### Calculated values of maximum atomic spin moments across crystals of four elements

The table below lists the maximum atomic spin moments of 7 crystals of four elements, calculated with rSCAN in Quantum ESPRESSO 7.5. The geometries used here were obtained from an earlier relaxation with PBEsol. Unlike the other columns, the mean atomic mass requires no calculation, as it is fixed by the formula.

| crystal | mean atomic mass (u) | max. spin moment of an atom (μB) |
|---|---|---|
| FeCoNiPt (Pmm2) | 92.1 | 3.232 |
| CoNi4Cu2Pt (P3m1) | 77.0 | 2.033 |
| MnCrCoRh (P4/nmm) | 67.2 | 3.614 |
| Ta2NbCr3C6 (Pmmm) | 56.9 | 2.337 |
| La2MnFeO6 (R-3) | 48.5 | 3.790 |
| LiCrPBr (P3m1) | 42.5 | 2.995 |
| Li2Mn3CoO8 (R3m) | 26.1 | 2.631 |

There is no obvious connection between the mean atomic mass and the maximum atomic spin moment of these crystals.